# Results for point defects in crystals that contain aluminium: substitution energy, change in volume per atom and distance to the site's neighbours

For 7 point defects in crystals that contain aluminium, the substitution energy, change in volume per atom and distance to the site's neighbours were calculated with SevenNet-0+D3(BJ) in SevenNet. The values are collected in the following table.

| crystal | crystal structure | defect | substitution energy (eV) | change in volume (%) | mean distance to neighbours (Å) |
|---|---|---|---|---|---|
| ScAlInN3 | P3m1 | C-doped, cell of 48 atoms | 3.55 | 0.9 | 2.235 |
| Al4Ga4Sb5As3 | Cm | P-doped, cell of 32 atoms | -0.72 | -2.5 | 2.401 |
| ScTa2AlO8 | Imm2 | F-doped, cell of 36 atoms | -0.25 | 0.1 | 2.182 |
| ScAlN2 | C2/m | C-doped, cell of 48 atoms | 3.28 | 0.8 | 2.192 |
| GaAlN2 | P3m1 | Se-doped, cell of 48 atoms | 4.39 | 3.5 | 2.284 |
| Al4GaSb5 | Imm2 | Te-doped, cell of 30 atoms | -0.27 | 0.1 | 2.725 |
| Al2B2AsPN2 | P-6m2 | Te-doped, cell of 32 atoms | 2.30 | 2.5 | 2.075 |

A crystal with a larger change in volume per atom usually also has a higher substitution energy, with some exceptions. Te-doped Al2B2AsPN2 and C-doped ScAlInN3 run against this tendency. Te-doped Al2B2AsPN2 has the larger change in volume per atom of the two (2.5 % and 0.9 %), while its substitution energy is lower (2.30 eV and 3.55 eV). A mean substitution energy of 3.38 eV is found for the 4 crystals that contain nitrogen, compared with -0.41 eV for the rest.

The defect energies are for neutral defects, with atoms exchanged against the pure elements.